## Density, mean nearest-neighbour distance and formation energy of crystals that contain niobium

The density, mean nearest-neighbour distance and formation energy shown here were obtained from r2SCAN calculations in the unnamed plane-wave code for 12 crystals that contain niobium.

```
crystal,structure,density (g/cm³),mean nearest-neighbour distance (Å),formation energy (eV/atom)
LiZrNbCu,Pmm2,6.5,2.6277,0.22
TiNbCu,P4/nmm,7.3,2.6770,-0.08
HfTa2Nb2Si5,R3m,8.3,2.5677,-0.24
TaNb2WC4,P4/mmm,11.3,2.2216,-0.47
TaNbSe8,P422,6.6,2.5657,-0.58
Nb2W2CN3,P3m1,11.9,2.1725,-0.71
TaNbCN,I-4m2,11.4,2.2034,-0.90
TiNb4CN4,P3m1,7.5,2.2041,-1.18
LuNbS4,I4_1/a,5.0,2.3797,-1.42
TiTaNb2N4,P3m1,9.4,2.1780,-1.44
LaLuNb2S8,I-4,4.4,2.3919,-1.50
YScNb2O8,P2,5.2,1.9534,-3.39
```

The highest formation energy in the table was found for LiZrNbCu, at 0.22 eV/atom, while the lowest formation energy was that of YScNb2O8, at -3.39 eV/atom. Crystals with a larger mean nearest-neighbour distance tended to have a higher formation energy as well. The trend was broken by LaLuNb2S8 and Nb2W2CN3: although the mean nearest-neighbour distance of LaLuNb2S8 (2.3919 Å) was larger than that of Nb2W2CN3 (2.1725 Å), its formation energy (-1.50 eV/atom) was lower than that of Nb2W2CN3 (-0.71 eV/atom). These calculations did not show whether all of these crystals can actually be made, and some of them exist only on paper.